Crystals of four elements, with calculated density and mean nearest-neighbour distance

Listed below are 8 crystals of four elements with their density and mean nearest-neighbour distance, as calculated with CAM-B3LYP in VASP. The column of mean atomic masses was obtained from the formulas, not from the calculations.

| crystal | structure | density (g/cm³) | mean nearest-neighbour distance (Å) | mean atomic mass (u) |
|---|---|---|---|---|
| Zn2AlAgS4 | I-42m | 3.9 | 2.321 | 49 |
| AlCd2AgS4 | I-42m | 4.3 | 2.375 | 61 |
| ZnCu2GeSe4 | I-42m | 5.4 | 2.412 | 73 |
| Al2GaAg3S6 | P31m | 4.7 | 2.419 | 53 |
| Al2CuAuSe4 | I-4 | 5.6 | 2.437 | 79 |
| MgZrAlIr | F-43m | 8.5 | 2.770 | 84 |
| MgZrInIr | F-43m | 9.9 | 2.846 | 106 |
| MgZrTlIr | F-43m | 11.7 | 2.866 | 128 |

The largest mean nearest-neighbour distance was calculated for MgZrTlIr, at 2.866 Å, and the smallest mean nearest-neighbour distance for Zn2AlAgS4, at 2.321 Å. Crystals with a larger mean nearest-neighbour distance tended to have a higher density as well. Not every crystal followed this tendency. Al2GaAg3S6, with a mean nearest-neighbour distance of 2.419 Å, had a larger mean nearest-neighbour distance than ZnCu2GeSe4 (2.412 Å), yet its density of 4.7 g/cm³ was lower than the 5.4 g/cm³ of ZnCu2GeSe4.